## Calculated maximum gap near the Fermi level, change in volume per atom and distance to the site's neighbours of point defects in crystals that contain lithium

Using Quantum ESPRESSO 7.5 with PBEsol, we obtained the maximum gap near the Fermi level, change in volume per atom and distance to the site's neighbours of 12 point defects in crystals that contain lithium, listed below.

```json
[
  {"crystal": "LiCl", "crystal structure": "Immm", "defect": "S-doped, +1.6% biaxial strain in the (110) plane, cell of 32 atoms", "max. gap near the Fermi level (eV)": 4.92, "change in volume (%)": 1.168, "mean distance to neighbours (Å)": 2.58},
  {"crystal": "Li2O", "crystal structure": "antifluorite", "defect": "K-doped, cell of 48 atoms", "max. gap near the Fermi level (eV)": 4.92, "change in volume (%)": 6.201, "mean distance to neighbours (Å)": 2.33},
  {"crystal": "LiNbO3", "crystal structure": "R-3", "defect": "Zn-doped, cell of 40 atoms", "max. gap near the Fermi level (eV)": 3.63, "change in volume (%)": -0.312, "mean distance to neighbours (Å)": 2.14},
  {"crystal": "NaLiTa2O6", "crystal structure": "R3", "defect": "Ti-doped, cell of 40 atoms", "max. gap near the Fermi level (eV)": 3.07, "change in volume (%)": -0.500, "mean distance to neighbours (Å)": 1.96},
  {"crystal": "Li2ZrMoO6", "crystal structure": "R3", "defect": "V-doped, cell of 40 atoms", "max. gap near the Fermi level (eV)": 3.03, "change in volume (%)": -1.536, "mean distance to neighbours (Å)": 1.90},
  {"crystal": "LiIO3", "crystal structure": "P6_3", "defect": "W-doped, cell of 30 atoms", "max. gap near the Fermi level (eV)": 2.96, "change in volume (%)": -4.334, "mean distance to neighbours (Å)": 1.81},
  {"crystal": "LiInO2", "crystal structure": "I4_1/amd", "defect": "12.5% Ti", "max. gap near the Fermi level (eV)": 1.95, "change in volume (%)": 0.320, "mean distance to neighbours (Å)": 2.01},
  {"crystal": "BaSrLi2H6", "crystal structure": "P4/mmm", "defect": "8.33% O", "max. gap near the Fermi level (eV)": 1.91, "change in volume (%)": 0.215, "mean distance to neighbours (Å)": 1.82},
  {"crystal": "LiH2N", "crystal structure": "I-4", "defect": "12.5% C", "max. gap near the Fermi level (eV)": 1.35, "change in volume (%)": 2.126, "mean distance to neighbours (Å)": 1.12},
  {"crystal": "LiZnP", "crystal structure": "half-Heusler", "defect": "12.5% Ga", "max. gap near the Fermi level (eV)": 0.98, "change in volume (%)": 1.641, "mean distance to neighbours (Å)": 2.48},
  {"crystal": "RbLiSe", "crystal structure": "P4/nmm", "defect": "Pt-doped, cell of 24 atoms", "max. gap near the Fermi level (eV)": 0.73, "change in volume (%)": -0.275, "mean distance to neighbours (Å)": 2.64},
  {"crystal": "Li2MnO2", "crystal structure": "P-3m1", "defect": "25% N", "max. gap near the Fermi level (eV)": 0.51, "change in volume (%)": -1.990, "mean distance to neighbours (Å)": 2.07}
]
```

In this table, the maximum gap near the Fermi level and the change in volume per atom show no clear relation.